Calculated defect formation energy and outward shift of the neighbours of 7 point defects in crystals that contain phosphorus (PBEsol, VASP 6.6.1).

<table>
<tr><th>crystal</th><th>crystal structure</th><th>defect</th><th>defect formation energy (eV)</th><th>mean outward shift of neighbours (Å)</th></tr>
<tr><td>TiOsP</td><td>P-62m</td><td>Os vacancy, cell of 26 atoms</td><td>0.80</td><td>-0.03</td></tr>
<tr><td>BaRh2AsP</td><td>I4mm</td><td>P-on-As antisite, cell of 25 atoms</td><td>-0.43</td><td>-0.03</td></tr>
<tr><td>Ga7Sb2As4P</td><td>R3m</td><td>As-on-Ga antisite (site 5 of 7), cell of 42 atoms</td><td>1.97</td><td>0.12</td></tr>
<tr><td>Al7As6P</td><td>R3m</td><td>As vacancy (site 4 of 6), cell of 41 atoms</td><td>3.87</td><td>-0.29</td></tr>
<tr><td>Al2Ga3InP6</td><td>Pmm2</td><td>Ga-on-P antisite (site 1 of 6), cell of 24 atoms</td><td>2.54</td><td>0.08</td></tr>
<tr><td>In3SbP2</td><td>I-4m2</td><td>In vacancy (next to 2 P and 2 Sb), cell of 29 atoms</td><td>2.21</td><td>-0.43</td></tr>
<tr><td>AlGa3P4</td><td>Pmm2</td><td>Al-on-Ga antisite (site 2 of 2), cell of 32 atoms</td><td>-0.32</td><td>0.01</td></tr>
</table>

At 0.12 Å, the outward shift of the neighbours of the As-on-Ga antisite in Ga7Sb2As4P is the largest outward shift of the neighbours in the table. At -0.43 Å, that of the In vacancy in In3SbP2 is the smallest outward shift of the neighbours. These entries show no clear dependence of the defect formation energy on the outward shift of the neighbours. For the 3 crystals that contain gallium, the outward shift of the neighbours averages 0.07 Å. The remaining crystals average -0.20 Å.

Each defect is neutral, and its energy assumes exchange of atoms with the pure elements.